Results for point defects in crystals that contain arsenic: distance to the site's neighbours and change in volume per atom

We calculated the distance to the site's neighbours and change in volume per atom of 9 point defects in crystals that contain arsenic with HSE06 in VASP and give the results in the table.

```
crystal     crystal structure                      defect  mean distance to neighbours (Å)  change in volume (%)
Ba2MgAs2               Cmc2_1  Cs-doped, cell of 30 atoms                            3.509                 0.952
CdAs2                  I4_122                    6.25% Bi                            2.826                 2.024
AlAs              zinc blende  Br-doped, cell of 54 atoms                            2.726                 0.552
CdGeAs2                 I-42d  Sb-doped, cell of 40 atoms                            2.629                 2.109
AlInAs2                  P3m1  Mg-doped, cell of 36 atoms                            2.599                 0.662
SrCuAs               P6_3/mmc                    4.17% Sn                            2.578                 0.884
Zn2Si2As3P                 C2   S-doped, cell of 32 atoms                            2.412                 0.463
CaCuAs               P6_3/mmc  Ge-doped, cell of 24 atoms                            2.403                 0.593
InAs              zinc blende                     12.5% B                            2.242                -7.795
```

The distance to the site's neighbours is largest for Cs-doped Ba2MgAs2 (3.509 Å) and smallest for InAs with 12.5% B (2.242 Å). In most cases a crystal whose distance to the site's neighbours is larger than another's also has a change in volume per atom that is larger. This does not hold for Br-doped AlAs against SrCuAs with 4.17% Sn. With 2.726 Å its distance to the site's neighbours is larger than the 2.578 Å of SrCuAs with 4.17% Sn, but its change in volume per atom is smaller: 0.552 % compared with 0.884 %.